We calculated the maximum atomic spin moment and band gap on the k-point mesh of 12 crystals of four elements with r2SCAN, using VASP, and collect the values below. Structures used here come from earlier relaxations with PBE+U. Zero stands for any gap under 0.1 eV. The mean atomic mass column is computed from the chemical formula alone.

```
crystal            max. spin moment of an atom (μB)  gap on the k-point mesh (eV)  mean atomic mass (u)
Na11Li3Mn2O9 (P3)                              4.41                           0.8                 21.10
CaFeCuF6 (P-31c)                               4.14                           0.1                 30.38
V4Mn3AgO12 (C2/m)                              3.98                           0.0                 33.42
K2MnZnF7 (Imma)                                3.75                           0.6                 30.14
LaMnSO6 (C2/c)                                 3.72                           0.7                 35.77
RbLi2MnO3 (Pmmn)                               3.54                           0.8                 28.90
RbCrSi3O8 (P-1)                                2.83                           1.7                 26.90
Sr6Y2Cr4O15 (C2)                               2.78                           0.9                 42.65
K2Co3Ge5O14 (P-1)                              2.68                           1.1                 35.09
CaLuVO4 (Aem2)                                 1.80                           0.5                 47.14
LiNi2Rh3O8 (Cm)                                1.67                           0.0                 40.07
VPdPb3O6 (R-3c)                                1.25                           0.0                 79.54
```

Crystals with a larger maximum atomic spin moment mostly have a lower mean atomic mass. An exception appears between V4Mn3AgO12 (maximum atomic spin moment 3.98 μB, mean atomic mass 33.42 u) and RbCrSi3O8 (maximum atomic spin moment 2.83 μB, mean atomic mass 26.90 u). The maximum atomic spin moment is larger for V4Mn3AgO12, but its mean atomic mass is higher. A further exception is CaFeCuF6: its maximum atomic spin moment of 4.14 μB is larger than the 3.54 μB of RbLi2MnO3, yet its mean atomic mass (30.38 u) is higher than that of RbLi2MnO3 (28.90 u). Among the 5 crystals that contain manganese, the maximum atomic spin moment averages 3.88 μB. Outside this group the average is 2.45 μB. The maximum atomic spin moment is largest for Na11Li3Mn2O9 at 4.41 μB and smallest for VPdPb3O6 at 1.25 μB.